This entry records maximum shift of a host atom, outward shift of the neighbours and defect formation energy of 8 tin vacancies in crystals that contain oxygen. The values were calculated with SevenNet-0+D3(BJ), using SevenNet.

| crystal | crystal structure | defect | max. shift of a host atom (Å) | mean outward shift of neighbours (Å) | defect formation energy (eV) |
|---|---|---|---|---|---|
| HfSnO4 | Cmmm | Sn vacancy, −0.75% biaxial strain in the (001) plane, cell of 23 atoms | 0.9 | 0.3 | 11.14 |
| MgSn3O4 | P2_1/m | Sn vacancy (site 3 of 3), cell of 31 atoms | 0.3 | 0.2 | 0.87 |
| BaSn2PbO6 | Amm2 | Sn vacancy, cell of 29 atoms | 0.9 | 0.2 | 7.31 |
| ZnSnO3 | R32 | Sn vacancy, cell of 39 atoms | 0.3 | 0.2 | 9.89 |
| GeSn3O8 | Cmmm | Sn vacancy (site 2 of 2), cell of 23 atoms | 0.1 | 0.1 | 11.86 |
| SiGeSn2O8 | Cmm2 | Sn vacancy (site 1 of 2), cell of 23 atoms | 0.1 | 0.1 | 10.95 |
| SnO2 | Pbca | Sn vacancy, cell of 47 atoms | 0.3 | 0.0 | 11.01 |
| SnSiO4 | P2 | Sn vacancy (site 1 of 2), cell of 35 atoms | 1.0 | -0.4 | 8.09 |

At the top of the range in outward shift of the neighbours stood the Sn vacancy in HfSnO4 with 0.3 Å, and at the bottom the Sn vacancy in SnSiO4 with -0.4 Å. The outward shift of the neighbours and the maximum shift of a host atom did not follow each other in any clear way here. The defects are neutral, and their energies are for atoms exchanged with the pure elements.